Table of mean nearest-neighbour distance, density and formation energy for crystals that contain sulfur

This table holds calculated mean nearest-neighbour distance, density and formation energy for 10 crystals that contain sulfur. The method was PET-OMat-S, run in UPET 0.3.1.

| crystal | mean nearest-neighbour distance (Å) | density (g/cm³) | formation energy (eV/atom) |
|---|---|---|---|
| Na3BSeS2 (C2/c) | 2.2840 | 2.34 | -0.91 |
| ZnS (zinc blende) | 2.3588 | 4.00 | -0.82 |
| ZrSeS (Imma) | 2.6191 | 4.43 | -1.45 |
| CdCu3S4 (P3m1) | 2.2979 | 4.60 | -0.24 |
| Mn2Cd4Se3S3 (P3m1) | 2.5383 | 4.65 | -0.57 |
| AlMo4S8 (F-43m) | 2.3187 | 4.71 | -0.88 |
| Sn4TeSe2S (C2/m) | 3.0090 | 5.83 | -0.38 |
| Fe2SbAsS2 (P-1) | 2.2837 | 6.62 | -0.39 |
| CdHg5S6 (C2) | 2.4032 | 6.91 | -0.19 |
| AlAuSeS (R3m) | 2.5937 | 7.34 | -0.35 |

The formation energy tends to follow the density. It is mostly higher where the density is higher. Fe2SbAsS2 is an exception. Its density is higher than that of CdCu3S4, 6.62 g/cm³ against 4.60 g/cm³. Yet its formation energy is lower, -0.39 eV/atom against -0.24 eV/atom. The crystals that contain cadmium number 3. They have a mean formation energy of -0.33 eV/atom. For the rest it is -0.74 eV/atom. The formation energy is highest for CdHg5S6 and lowest for ZrSeS. The values are -0.19 eV/atom and -1.45 eV/atom.